Table of crystals of space group P312 with computed formation energy, band gap and mean nearest-neighbour distance

Here we have 6 crystals of space group P312. Their formation energy, band gap and mean nearest-neighbour distance were computed with PBEsol, using the unnamed plane-wave code.

| crystal | formation energy (eV/atom) | band gap (eV) | mean nearest-neighbour distance (Å) |
|---|---|---|---|
| Ta6C2N | −0.78 | 0.000 | 2.1555 |
| CuAuSn2 | −0.13 | 0.000 | 2.6529 |
| VMoN2 | −0.93 | 0.000 | 2.0810 |
| SrMnSeO6 | −1.72 | 0.645 | 1.8965 |
| SrMnSO6 | −1.85 | 0.854 | 1.7864 |
| SrPtTeO6 | −1.50 | 2.272 | 2.0265 |

Every crystal holds the same place whether we rank by mean nearest-neighbour distance or by formation energy. Looking at the mean nearest-neighbour distance, CuAuSn2 sits at the top with 2.6529 Å, while SrMnSO6 is at the bottom with 1.7864 Å.